Mean nearest-neighbour distance and surface energy for films with (001) faces that contain oxygen

Listed: mean nearest-neighbour distance and surface energy of 10 films with (001) faces that contain oxygen. All values were calculated with rigid-ion Morse in LAMMPS.

| crystal | crystal structure | film | mean nearest-neighbour distance (Å) | surface energy (J/m²) |
|---|---|---|---|---|
| SrO(001) | rock salt | 15.6 Å | 2.5727 | 0.59 |
| Li2O(001) | Pnma | 5.8 Å | 1.9346 | 0.83 |
| Ba2ZnO3(001) | C2/c | 6.2 Å | 2.1782 | 0.92 |
| MgTiO3(001) | C2/m | 11.8 Å | 1.8859 | 1.02 |
| NiO(001) | rock salt | 6.3 Å | 2.0880 | 1.11 |
| ZrSiO4(001) | I4_1/a | 5.2 Å | 1.7126 | 1.68 |
| Mg4ZnO5(001) | Immm | 22.6 Å | 2.0871 | 2.04 |
| Si2SnO6(001) | C2/c | 10.2 Å | 1.6647 | 2.21 |
| Al4GeO8(001) | C2/m | 15.2 Å | 1.7494 | 2.41 |
| Al4SiO8(001) | C2/m | 22.3 Å | 1.7256 | 2.61 |

Crystals with a higher surface energy mostly have a smaller mean nearest-neighbour distance. NiO(001) and Li2O(001) run against this. NiO(001) has the higher surface energy (1.11 J/m² against 0.83 J/m²), but its mean nearest-neighbour distance, 2.0880 Å, is larger than the 1.9346 Å of Li2O(001). Averaged over the 3 crystals that contain silicon, the surface energy is 2.17 J/m². Over the remaining crystals it is 1.27 J/m². The surface energy ranges from 0.59 J/m² for SrO(001) to 2.61 J/m² for Al4SiO8(001).